## Lattice parameter c and lattice parameter b in crystals of space group P2/m that contain palladium, computed values

For 6 crystals of space group P2/m that contain palladium, lattice parameter c and lattice parameter b were computed using PBE in GPAW 26.7.0, and the results are collected below. The mean atomic mass is not a calculated result. It follows directly from the formula.

```
crystal     mean atomic mass (u)  c (Å)   b (Å)
Cu2AuPdSn4                   113  7.346  4.1571
HfPd2PtGe2                   122  8.462  4.0639
ZrPd2PtGe2                   107  8.470  4.0409
TiPd2PtGe2                   100  8.416  4.0346
Co2NiPdO4                     43  6.035  2.8485
MnFe2Pd3                      81  6.654  2.7857
```

Between MnFe2Pd3 (2.7857 Å) and Cu2AuPdSn4 (4.1571 Å) lies the whole spread of lattice parameter b in this table. The mean atomic mass mostly follows the lattice parameter b: the larger the one, the higher the other, with some exceptions.

Compare Cu2AuPdSn4 with HfPd2PtGe2. The lattice parameter b of Cu2AuPdSn4 is 4.1571 Å, that of HfPd2PtGe2 4.0639 Å, and yet the mean atomic mass of Cu2AuPdSn4 (113 u) is lower than that of HfPd2PtGe2 (122 u). Each step down the group increases the lattice parameter b, as the series shows: TiPd2PtGe2 4.0346 Å, ZrPd2PtGe2 4.0409 Å, HfPd2PtGe2 4.0639 Å. Averaged over the 3 crystals that contain platinum, the lattice parameter b is 4.0465 Å, against 3.2638 Å for the rest.